Results for crystals of the Cu3Au type: transverse speed of sound and lattice parameter a

The transverse speed of sound and lattice parameter a of 9 crystals of the Cu3Au type were computed at the PBEsol level with VASP. The table below gives the results.

| crystal | transverse speed of sound (km/s) | a (Å) |
|---|---|---|
| LiLa3 | 1.351 | 4.996 |
| Ti3Ag | 1.763 | 4.032 |
| Fe3Sb | 2.251 | 3.762 |
| Ca3Pb | 2.422 | 4.995 |
| Ni3Ag | 2.833 | 3.626 |
| Fe3Ge | 2.908 | 3.584 |
| Ni3Sn | 3.000 | 3.678 |
| GaNi3 | 3.028 | 3.529 |
| Co3Ni | 3.564 | 3.462 |

The largest lattice parameter a in the table belonged to LiLa3 (4.996 Å), the smallest to Co3Ni (3.462 Å). The lattice parameter a mostly fell as the transverse speed of sound rose across the table. Ca3Pb and Ti3Ag went against this tendency. Ca3Pb had the higher transverse speed of sound (2.422 km/s against 1.763 km/s), yet its lattice parameter a (4.995 Å) was larger than that of Ti3Ag (4.032 Å). Averaged over the 4 crystals that contain nickel, the lattice parameter a was 3.574 Å, against 4.274 Å for the rest.